# Mean nearest-neighbour distance, density and density of states near the Fermi level across crystals that contain titanium

Table entries give the mean nearest-neighbour distance, density and density of states near the Fermi level for 10 crystals that contain titanium. These values come from r2SCAN calculations carried out in the unnamed plane-wave code.

```
crystal	structure	mean nearest-neighbour distance (Å)	density (g/cm³)	DOS within 0.2 eV of the Fermi level (states/eV per atom)
TiAl2	Cmcm	2.73	3.53	0.7
Ti3TaSi4	Pmm2	2.66	6.03	0.4
Ti3MoGe2	P-3m1	2.62	6.94	0.7
TiCu2	Cmcm	2.58	7.31	0.6
Ti3MoSi2	P-3m1	2.58	5.54	0.7
TiTaV2Si4	Pmm2	2.55	6.50	0.5
TiVAs	P4/nmm	2.52	6.02	0.6
TiS2	rutile	2.37	3.16	0.1
ZrTiN2	P-6m2	2.19	6.43	0.3
TiN	rock salt	2.12	5.42	0.4
```

The mean nearest-neighbour distance and the density of states near the Fermi level tend to increase together. The tendency does not hold for Ti3TaSi4 and TiVAs. Of the two, Ti3TaSi4 has the larger mean nearest-neighbour distance, at 2.66 Å compared with 2.52 Å. Its density of states near the Fermi level, however, is lower: 0.4 states/eV per atom compared with 0.6 states/eV per atom. TiS2 and TiN form a second exception. TiS2 has the larger mean nearest-neighbour distance of the two, at 2.37 Å against 2.12 Å. Its density of states near the Fermi level, however, is lower than that of TiN, at 0.1 states/eV per atom against 0.4 states/eV per atom.